For 13 crystals that contain chromium, the density and mean nearest-neighbour distance below were computed with PET-OMat-S using UPET 0.3.1. The mean atomic mass follows directly from the formula. Not all of these crystals need be makeable: such calculations do not show this, and some exist only on paper.

```
crystal           density (g/cm³)  mean nearest-neighbour distance (Å)  mean atomic mass (u)
Cr2P (I4_1/amd)              5.94                               2.3239                 44.99
CrAgTe2 (R3m)                6.52                               2.7442                103.77
TiCrP (P-62m)                5.68                               2.4019                 43.61
Ta4NbCr3C4 (Pm)             11.29                               2.0699                 85.06
VCrS4 (Cmmm)                 3.62                               2.3181                 38.53
Ti3CrN4 (P-6m2)              5.58                               2.0959                 31.45
VCrO4 (P-42_1m)              4.49                               1.8891                 27.82
CrSb2 (Pnn2)                 6.89                               2.7211                 98.51
NbVCrN3 (P-62c)              6.49                               1.9442                 39.64
Cr2TlBiO6 (Pmm2)             7.50                               1.9903                 61.33
YCr5Fe7 (Imm2)               7.60                               2.3541                 56.91
CrFeNiCu (P4mm)              8.41                               2.4426                 57.52
NaCrMoS4 (P2/m)              3.50                               2.4657                 42.74
```

Ta4NbCr3C4 has the highest density in the table, 11.29 g/cm³, and NaCrMoS4 the lowest, 3.50 g/cm³. In most pairs of crystals, the one with the higher mean atomic mass also has the higher density. Compare CrAgTe2 and CrFeNiCu: the mean atomic mass is 103.77 u against 57.52 u, so higher for CrAgTe2, but the density of CrAgTe2, 6.52 g/cm³, is lower than the 8.41 g/cm³ of CrFeNiCu. Heavier atoms, yet lower density: the atoms of CrAgTe2 take up more room than those of CrFeNiCu (26.4 Å³ against 11.4 Å³). The 3 crystals that contain vanadium have a mean density of 4.87 g/cm³, the others one of 6.89 g/cm³.